### Crystals of four elements: calculated band gap and effective hole mass

The band gap and effective hole mass in this table belong to 10 crystals of four elements and result from calculations with mBJ in VASP 6.6.1. You start from structures that were already relaxed with PBEsol. Unlike the other columns, the mean atomic mass comes from the chemical formula, not from a calculation.

```
crystal            band gap (eV)  hole mass (mₑ)  mean atomic mass (u)
Mg2TiSnO6 (R3)              4.44            2.07                  31.1
LaScNb2O8 (I-4)             4.23            2.02                  41.5
Mg2SiSnN4 (I-4)             3.29            1.28                  31.4
Al2InAsP2 (I-4m2)           2.26            0.33                  50.9
Lu4MgHgS8 (F-43m)           2.08            0.66                  84.4
AlIn2AsP2 (Imm2)            1.97            0.31                  65.6
Sc5GaInN7 (Cm)              1.71            0.90                  36.2
AlGaB2As4 (P-42m)           1.25            0.24                  52.3
Al5GaSb4P2 (Cm)             1.10            0.32                  62.8
Cd2HgTe2Se (P3m1)           0.76            0.21                 126.6
```

Of all entries, Mg2TiSnO6 shows the largest band gap (4.44 eV) and Cd2HgTe2Se the smallest (0.76 eV). As the effective hole mass rises, the band gap tends to rise too. Sc5GaInN7 does not fit this tendency: its effective hole mass is larger than that of Al2InAsP2 (0.90 mₑ against 0.33 mₑ), yet its band gap is smaller, 1.71 eV against 2.26 eV.